# Crystals of space group P3m1: mean nearest-neighbour distance, density of states near the Fermi level and basal-plane product of resistivity and mean free path

For this exercise we computed the mean nearest-neighbour distance, density of states near the Fermi level and basal-plane product of resistivity and mean free path of 12 crystals of space group P3m1 with r2SCAN, using the unnamed code, and collected the results in the following table.

```
crystal    mean nearest-neighbour distance (Å)  DOS within 0.2 eV of the Fermi level (states/eV per atom)  basal-plane product of resistivity and mean free path (×10⁻¹⁶ Ω m²)
InAu2PdSb                                 2.77                                                      0.404                                                               11.858
AgRh                                      2.69                                                      1.030                                                                7.147
ZrMoN                                     2.17                                                      0.318                                                               14.526
Cu2AgIr                                   2.58                                                      0.630                                                                6.698
Cu3AgPt2                                  2.60                                                      0.343                                                                7.247
NiTeSe                                    2.47                                                      0.440                                                               17.048
TaWC2                                     2.03                                                      0.575                                                               17.648
Cu2AgRh                                   2.58                                                      0.700                                                                6.549
CuAuPd2Sn                                 2.62                                                      0.418                                                                9.736
AlRu                                      2.57                                                      0.568                                                               10.780
AgIrRuMo                                  2.68                                                      0.716                                                                6.250
Nb2WCN2                                   2.20                                                      0.143                                                               46.640
```

As for the density of states near the Fermi level, the two ends of the range are marked by AgRh with 1.030 states/eV per atom and by Nb2WCN2 with 0.143 states/eV per atom. There is a general tendency in the table for the density of states near the Fermi level to decrease as the basal-plane product of resistivity and mean free path increases. Contrary to this tendency, TaWC2 has a larger basal-plane product of resistivity and mean free path than Cu3AgPt2 (17.648 ×10⁻¹⁶ Ω m² against 7.247 ×10⁻¹⁶ Ω m²), while its density of states near the Fermi level is higher (0.575 states/eV per atom against 0.343 states/eV per atom). In basal-plane product of resistivity and mean free path, AgRh and Cu3AgPt2 hardly differ (7.147 ×10⁻¹⁶ Ω m² against 7.247 ×10⁻¹⁶ Ω m²). In density of states near the Fermi level, however, they do: 1.030 states/eV per atom for AgRh, 0.343 states/eV per atom for Cu3AgPt2. The 5 crystals that contain silver have a mean density of states near the Fermi level of 0.684 states/eV per atom, while the others average 0.409 states/eV per atom.